### Computed maximum atomic spin moment and maximum gap near the Fermi level for point defects in crystals that contain tin

The maximum atomic spin moment and maximum gap near the Fermi level shown here for 11 point defects in crystals that contain tin were not measured but calculated, with PBEsol as implemented in CP2K. These calculations were performed on structures relaxed in advance with PBE.

<table>
<tr><th>crystal</th><th>crystal structure</th><th>defect</th><th>max. spin moment of an atom (μB)</th><th>max. gap near the Fermi level (eV)</th></tr>
<tr><td>MgSn2PbO6</td><td>R3</td><td>N-doped, cell of 30 atoms</td><td>0.4</td><td>1.0</td></tr>
<tr><td>HfSnO4</td><td>I4_1/amd</td><td>V-doped, cell of 24 atoms</td><td>1.1</td><td>1.1</td></tr>
<tr><td>SiGeSnN4</td><td>Pm</td><td>Sn vacancy (site 1 of 2), cell of 27 atoms</td><td>0.9</td><td>0.5</td></tr>
<tr><td>Ge3Sn3N8</td><td>P-6</td><td>H interstitial, cell of 29 atoms</td><td>0.9</td><td>0.5</td></tr>
<tr><td>SnSe2</td><td>I-42d</td><td>P-doped, cell of 30 atoms</td><td>0.8</td><td>0.7</td></tr>
<tr><td>BaSn2PbF8</td><td>–</td><td>F vacancy (site 4 of 4), sheet, cell of 23 atoms</td><td>0.9</td><td>2.7</td></tr>
<tr><td>Rb2CaSnCl6</td><td>R3</td><td>Cl vacancy (site 1 of 2), cell of 29 atoms</td><td>0.9</td><td>2.3</td></tr>
<tr><td>Sr2SnS4</td><td>Ama2</td><td>Sr vacancy (6-fold site), cell of 27 atoms</td><td>0.5</td><td>1.9</td></tr>
<tr><td>SnSiO4</td><td>C222_1</td><td>Si vacancy, cell of 23 atoms</td><td>1.1</td><td>1.1</td></tr>
<tr><td>SnO2</td><td>I4_1/amd</td><td>Sn vacancy, cell of 29 atoms</td><td>0.7</td><td>0.9</td></tr>
<tr><td>Mg2GeSnO6</td><td>R3</td><td>B-doped, cell of 40 atoms</td><td>0.3</td><td>1.6</td></tr>
</table>

Within this set of crystals, the maximum gap near the Fermi level and the maximum atomic spin moment showed no clear connection.